Listed below are 16 crystals that contain gallium with their volume per atom and formation energy. All values were calculated with r2SCAN, using VASP.

\begin{tabular}{lrr}
\hline
crystal & volume per atom (Å³) & formation energy (eV/atom) \\
\hline
Ga3Ag2 (P-3m1) & 18.69 & 0.1188 \\
GaIn5N6 (P-6m2) & 14.31 & -0.0287 \\
GaIn5N6 (P-4m2) & 14.88 & -0.1797 \\
TiCr2Ga5 (I4/mmm) & 15.16 & -0.2021 \\
Ga2InSb3 (Imm2) & 30.86 & -0.2222 \\
AlGa2Sb3 (Cm) & 29.08 & -0.2363 \\
Ga6Sb5As (Cm) & 27.83 & -0.2409 \\
GaIn2N3 (I-4m2) & 14.14 & -0.2563 \\
Ga2SbP (P-4m2) & 24.31 & -0.3044 \\
GaIn4Sb2As3 (Cm) & 29.82 & -0.3064 \\
Ga2SbAs (P-4m2) & 25.74 & -0.3083 \\
AlGa2In3P6 (Pm) & 22.87 & -0.4647 \\
LiGa2Pd (Pm-3m) & 14.55 & -0.4667 \\
Y2Ga8Co (P4/mmm) & 17.74 & -0.4968 \\
Al2Ga3InP6 (P3m1) & 21.18 & -0.5412 \\
GaAl3N4 (R-3m) & 8.51 & -1.1785 \\
\hline
\end{tabular}

The formation energy and the volume per atom appear unrelated across this table. Taking the 6 crystals that contain antimony, the volume per atom averages 27.94 Å³, against 16.20 Å³ for the remainder.